## Log entry: formation energy, transverse speed of sound and mean nearest-neighbour distance of crystals that contain strontium

The table holds 18 crystals that contain strontium with their formation energy, transverse speed of sound and mean nearest-neighbour distance, all calculated with SevenNet-0 using SevenNet.

| crystal | structure | formation energy (eV/atom) | transverse speed of sound (km/s) | mean nearest-neighbour distance (Å) |
|---|---|---|---|---|
| Sr2ZrPbO6 | C2/m | −2.505 | 3.017 | 2.2045 |
| SrHf2SnO6 | P4/mmm | −2.934 | 3.292 | 2.2407 |
| Sr2NbBiO6 | Amm2 | −2.406 | 1.639 | 2.0514 |
| Sr2NbRuO6 | P4/mmm | −2.356 | 3.270 | 2.1523 |
| BaSr2Hf3O9 | P4/mmm | −3.407 | 3.554 | 2.2443 |
| SrTi2PbO6 | Pmm2 | −2.772 | 2.563 | 1.9980 |
| BaSrNb2O6 | P4/mmm | −2.798 | 3.402 | 2.2291 |
| BaSrRu2O6 | Fm-3m | −1.758 | 2.818 | 2.1793 |
| SrCaTa2O6 | P4/mmm | −2.836 | 2.837 | 2.1832 |
| Sr4Hf3O10 | I4/mmm | −3.327 | 3.411 | 2.2089 |
| SrZrAl2O6 | P4/mmm | −2.935 | 4.551 | 2.0002 |
| BaSrNb2O6 | Fm-3m | −2.796 | 3.468 | 2.2321 |
| SrCa5GeSnO2 | Amm2 | −1.605 | 2.853 | 2.6002 |
| SrSn2PbO6 | P4/mmm | −1.808 | 3.249 | 2.2262 |
| Sr2CuTeO6 | I4/m | −1.838 | 2.188 | 2.1008 |
| Sr2MgSb2 | Cmc2_1 | −0.921 | 1.698 | 3.0672 |
| Sr5P3O12 | P-1 | −2.329 | 2.357 | 1.8802 |
| SrEuSe2 | P4/mmm | −2.065 | 2.079 | 3.1197 |

The transverse speed of sound runs from 1.639 km/s for Sr2NbBiO6 up to 4.551 km/s for SrZrAl2O6. As a rough rule, a higher transverse speed of sound comes with a lower formation energy in these crystals. SrCa5GeSnO2 and Sr2NbBiO6 do not fit the trend: transverse speed of sound 2.853 km/s against 1.639 km/s, yet formation energy −1.605 eV/atom against −2.406 eV/atom, so the formation energy of SrCa5GeSnO2 is higher. BaSrRu2O6 and SrCaTa2O6 have nearly the same transverse speed of sound (2.818 km/s and 2.837 km/s), but clearly different formation energies (−1.758 eV/atom and −2.836 eV/atom).

A caveat: calculations of this kind don't show which of these crystals can be made, and a few exist only in theory.